This table holds calculated electron affinity, ionisation energy and surface energy for 17 films that contain sulfur. The method was PBEsol, and the program was VASP 6.6.1.

```json
[
  {"crystal": "InAgS2(110)", "crystal structure": "I-42d", "film": "8.2 Å", "electron affinity (eV)": 4.615, "ionisation energy (eV)": 5.8, "surface energy (J/m²)": 0.4},
  {"crystal": "HgS(10-10)", "crystal structure": "P3_221", "film": "8.3 Å", "electron affinity (eV)": 4.539, "ionisation energy (eV)": 5.8, "surface energy (J/m²)": 0.6},
  {"crystal": "Hg2TeS(11-20)", "crystal structure": "P3m1", "film": "6.6 Å", "electron affinity (eV)": 4.295, "ionisation energy (eV)": 5.4, "surface energy (J/m²)": 0.1},
  {"crystal": "In2SeS(100)", "crystal structure": "Pmn2_1", "film": "4.0 Å", "electron affinity (eV)": 4.244, "ionisation energy (eV)": 5.5, "surface energy (J/m²)": 0.2},
  {"crystal": "SnS(010)", "crystal structure": "Pnma", "film": "10.0 Å", "electron affinity (eV)": 4.217, "ionisation energy (eV)": 5.0, "surface energy (J/m²)": 0.5},
  {"crystal": "Mg2ZnS3(11-20)", "crystal structure": "P-3m1", "film": "9.1 Å", "electron affinity (eV)": 4.039, "ionisation energy (eV)": 5.0, "surface energy (J/m²)": 0.9},
  {"crystal": "AgPS3(010)", "crystal structure": "C2/m", "film": "13.5 Å", "electron affinity (eV)": 4.031, "ionisation energy (eV)": 5.4, "surface energy (J/m²)": 0.2},
  {"crystal": "GeS(11-20)", "crystal structure": "R3m", "film": "7.5 Å", "electron affinity (eV)": 4.017, "ionisation energy (eV)": 4.9, "surface energy (J/m²)": 0.3},
  {"crystal": "Zn3Cd2Se2S3(11-20)", "crystal structure": "R3m", "film": "6.0 Å", "electron affinity (eV)": 3.877, "ionisation energy (eV)": 6.0, "surface energy (J/m²)": 0.4},
  {"crystal": "MgCdTeS(11-20)", "crystal structure": "R3m", "film": "6.5 Å", "electron affinity (eV)": 3.817, "ionisation energy (eV)": 5.7, "surface energy (J/m²)": 0.4},
  {"crystal": "MgHg2Te2S(11-20)", "crystal structure": "P3m1", "film": "4.5 Å", "electron affinity (eV)": 3.783, "ionisation energy (eV)": 5.5, "surface energy (J/m²)": 0.2},
  {"crystal": "Zn5Te2Se2S(11-20)", "crystal structure": "R3m", "film": "8.1 Å", "electron affinity (eV)": 3.633, "ionisation energy (eV)": 5.5, "surface energy (J/m²)": 0.3},
  {"crystal": "Zn3HgS4(010)", "crystal structure": "Cm", "film": "3.9 Å", "electron affinity (eV)": 3.622, "ionisation energy (eV)": 6.2, "surface energy (J/m²)": 0.3},
  {"crystal": "MgCdS2(11-20)", "crystal structure": "R3m", "film": "4.1 Å", "electron affinity (eV)": 3.620, "ionisation energy (eV)": 6.4, "surface energy (J/m²)": 0.5},
  {"crystal": "MgZnHgS3(11-20)", "crystal structure": "P3m1", "film": "4.0 Å", "electron affinity (eV)": 3.594, "ionisation energy (eV)": 6.4, "surface energy (J/m²)": 0.3},
  {"crystal": "NaS(10-10)", "crystal structure": "P-62m", "film": "11.0 Å", "electron affinity (eV)": 3.492, "ionisation energy (eV)": 3.7, "surface energy (J/m²)": 0.5},
  {"crystal": "LiGaS2(110)", "crystal structure": "Pna2_1", "film": "10.1 Å", "electron affinity (eV)": 3.382, "ionisation energy (eV)": 5.2, "surface energy (J/m²)": 0.7}
]
```

- The electron affinity spans from 3.382 eV for LiGaS2(110) to 4.615 eV for InAgS2(110).
- The electron affinity gives no useful guide to the surface energy for these crystals.
- Electron affinity: 4.039 eV for Mg2ZnS3(11-20), 4.017 eV for GeS(11-20). Surface energy: 0.9 J/m² and 0.3 J/m². Close in the first, clearly apart in the second.